We have now calculated the formation energy, density of states at the Fermi level and volume per atom for 12 crystals that contain lead, using PBEsol in the unnamed code, and the results are collected in the table. We did not calculate the mean atomic mass. It is simply worked out from the formula.

| crystal | formation energy (eV/atom) | DOS at the Fermi level (states/eV per atom) | volume per atom (Å³) | mean atomic mass (u) |
|---|---|---|---|---|
| HgPb2H6 (I4/mmm) | 0.426 | 0.2 | 12.009 | 69 |
| CdPb2H6 (I4/mmm) | 0.391 | 0.1 | 12.110 | 59 |
| ZnPb2H6 (I4/mmm) | 0.344 | 0.2 | 11.189 | 54 |
| CuPb2H6 (I4/mmm) | 0.338 | 0.1 | 10.526 | 54 |
| MgPb2H6 (I4/mmm) | 0.276 | 0.1 | 11.831 | 49 |
| Ga9Pb (C2) | 0.035 | 0.3 | 19.409 | 83 |
| La2MnCoPb2 (P-4m2) | -0.166 | 1.0 | 24.881 | 134 |
| Gd2MnCoPb2 (P-4m2) | -0.171 | 0.8 | 22.634 | 140 |
| Y2MnCoPb2 (P-4m2) | -0.185 | 0.7 | 22.183 | 118 |
| HfRu2PbO6 (P4/mmm) | -1.231 | 0.6 | 11.525 | 68 |
| ZrNbPb2O6 (Pmm2) | -2.265 | 0.3 | 13.866 | 69 |
| HfNbPb2O6 (P4/mmm) | -2.275 | 0.4 | 13.588 | 78 |

Where the mean atomic mass is higher, the density of states at the Fermi level is usually higher too. Compare Ga9Pb with HfRu2PbO6. The mean atomic mass is higher for Ga9Pb (83 u against 68 u), but the density of states at the Fermi level of Ga9Pb is lower (0.3 states/eV per atom against 0.6 states/eV per atom). HgPb2H6 and HfRu2PbO6 have almost the same mean atomic mass (69 u and 68 u), but their density of states at the Fermi level differs clearly, 0.2 states/eV per atom against 0.6 states/eV per atom.